Below are 6 crystals of space group R32 with their band gaps. The values come from calculations with optB88-vdW, run in SIESTA. The structures were not relaxed with the method used here. They were relaxed with PBEsol first. Unlike the other values, the mean atomic mass follows directly from the formula.

| crystal | band gap (eV) | mean atomic mass (u) |
|---|---|---|
| RbLiTa2O6 | 2.282 | 55 |
| CoOs5 | 0.000 | 168 |
| Ba2SrPt3Sb3 | 0.000 | 146 |
| Co5Os | 0.000 | 81 |
| NaLiTa2O6 | 2.946 | 49 |
| ScInO3 | 2.966 | 42 |

Crystals that contain oxygen, 3 of them, have a mean band gap of 2.731 eV. The remaining ones have a mean of 0.000 eV. Crystals with a larger band gap mostly have a lower mean atomic mass.